**Table of elastic constant C33 and volume per atom for crystals of space group P-6m2**

The elastic constant C33 and volume per atom given here for 19 crystals of space group P-6m2 are calculated values (PET-MAD-S 1.6, UPET). Synthesizability is not addressed by calculations of this type, and some of these crystals are hypothetical.

```
crystal    C33 (GPa)  volume per atom (Å³)
KBa6Sc          20.3                  55.6
SrMgSi          48.4                  27.9
KSr2AsBr2       50.1                  34.0
ZnCdSi          59.8                  18.8
KSn2AsBr2       61.3                  31.0
LiY6Sc          62.1                  30.5
Li6SeC          93.3                  13.3
MgSnSe2         99.8                  29.3
SnPF           111.1                  16.6
InTl3C3        116.2                  20.0
BeSiN2         171.6                   9.6
Zr7Nb2         183.2                  22.0
Hf7Nb2         207.9                  21.1
Ti4AlBiC2      226.0                  15.0
ScTaP2         232.2                  17.3
Sc2AgGeN4      292.2                  12.9
Rh9Mo          448.6                  14.0
Ta2WCN2        647.0                  10.8
TaNb6C7        679.6                  11.7
```

Of the crystals in the table, TaNb6C7 has the highest elastic constant C33 (679.6 GPa) and KBa6Sc the lowest elastic constant C33 (20.3 GPa). The volume per atom tends to decrease as the elastic constant C33 increases: crystals whose elastic constant C33 is higher mostly have a smaller volume per atom.

One deviation concerns Hf7Nb2 and Li6SeC: with 207.9 GPa against 93.3 GPa, Hf7Nb2 has the higher elastic constant C33, yet its volume per atom, 21.1 Å³, is larger than the 13.3 Å³ of Li6SeC. Rh9Mo and BeSiN2 also depart from the trend. Rh9Mo has the higher elastic constant C33 (448.6 GPa against 171.6 GPa) but the larger volume per atom (14.0 Å³ against 9.6 Å³). Grouping the table by whether the crystals contain tantalum gives a mean elastic constant C33 of 519.6 GPa for those 3 crystals and 140.7 GPa for the others.